Point defects in crystals that contain copper: change in volume per atom and distance to the site's neighbours

Calculations with PBEsol in the unnamed code provided the change in volume per atom and distance to the site's neighbours of the 8 point defects in crystals that contain copper in the table.

```
crystal      crystal structure                      defect  change in volume (%)  mean distance to neighbours (Å)
CuAgHgSnTe4                I-4  Mg-doped, cell of 40 atoms                   1.9                           2.7825
Cu3N                 ReO3 type                    11.1% Si                   3.3                           2.2153
ZnCu2SiSe4                 I-4  Ga-doped, cell of 32 atoms                   1.3                           2.4905
AlCu                      C2/m                       5% Hg                   1.2                           2.7351
CuPN2                    I-42d                    6.25% Mo                   1.7                           1.9164
Ba2CuHgS4               P4/mmm  Ga-doped, cell of 32 atoms                   1.2                           2.0864
CdCu2SiTe4               I-42m  Se-doped, cell of 32 atoms                  -1.3                           2.4684
Al2CuO4                 spinel   S-doped, cell of 28 atoms                   3.5                           2.2811
```

No clear relation between the distance to the site's neighbours and the change in volume per atom is apparent in this table. The largest change in volume per atom in the table is found for S-doped Al2CuO4, with 3.5 %. The smallest change in volume per atom is that of Se-doped CdCu2SiTe4, with -1.3 %.